### Calculated elastic constant C44 and lattice parameter a of crystals with the fcc structure

All values in the table were calculated with TPSS using VASP. They cover the elastic constant C44 and lattice parameter a of 7 crystals with the fcc structure.

| crystal | C44 (GPa) | a (Å) |
|---|---|---|
| Ir | 275.8 | 3.8568 |
| Rh | 204.8 | 3.8033 |
| Pd | 77.5 | 3.9048 |
| Ti | 63.3 | 4.0802 |
| Au | 40.7 | 4.1180 |
| Al | 39.2 | 4.0091 |
| In | 13.4 | 4.7039 |

The highest elastic constant C44 belongs to Ir and the lowest elastic constant C44 to In. Crystals with a higher elastic constant C44 tend to have a smaller lattice parameter a. Ir and Rh do not follow this: Ir has the higher elastic constant C44 (275.8 GPa against 204.8 GPa), but its lattice parameter a is larger (3.8568 Å against 3.8033 Å).